Calculated volume per atom and minimum direct gap of crystals that contain lead

The table below lists the volume per atom and minimum direct gap of 11 crystals that contain lead, as calculated with PBEsol in Quantum ESPRESSO. Mean atomic masses were derived from the formulas and are not outputs of the calculations.

| crystal | volume per atom (Å³) | minimum direct gap (eV) | mean atomic mass (u) |
|---|---|---|---|
| Si2SnPbO8 (Pmmm) | 10.351 | 0.8 | 43 |
| BaTi2PbO6 (P4mm) | 12.461 | 2.1 | 54 |
| BaSrTiPbO6 (F-43m) | 13.661 | 1.8 | 58 |
| PbZrO3 (Pbam) | 14.134 | 2.7 | 69 |
| BaPbO3 (Imma) | 15.691 | 0.3 | 79 |
| PbZrO3 (I4/m) | 16.959 | 2.2 | 69 |
| ZnPbS2 (Pmmn) | 20.716 | 1.1 | 84 |
| Zn5PbS6 (P3m1) | 21.044 | 1.1 | 61 |
| Cd2SnPb2Se5 (R3m) | 25.335 | 0.3 | 115 |
| ZnPbSe2 (P3m1) | 28.893 | 1.3 | 108 |
| Pb4Te2SeS (R3m) | 32.510 | 1.2 | 149 |

A broad positive relation between mean atomic mass and volume per atom is observed: a higher mean atomic mass mostly goes with a larger volume per atom. A counterexample is BaPbO3, whose mean atomic mass (79 u) is higher than that of Zn5PbS6 (61 u) but whose volume per atom (15.691 Å³) is smaller than the value for Zn5PbS6 (21.044 Å³). The smallest volume per atom was calculated for Si2SnPbO8, 10.351 Å³, whereas Pb4Te2SeS reaches the largest volume per atom in the set, 32.510 Å³. Separating the 3 crystals that contain selenium from the others gives mean volumes per atom of 28.913 Å³ and 15.627 Å³, respectively.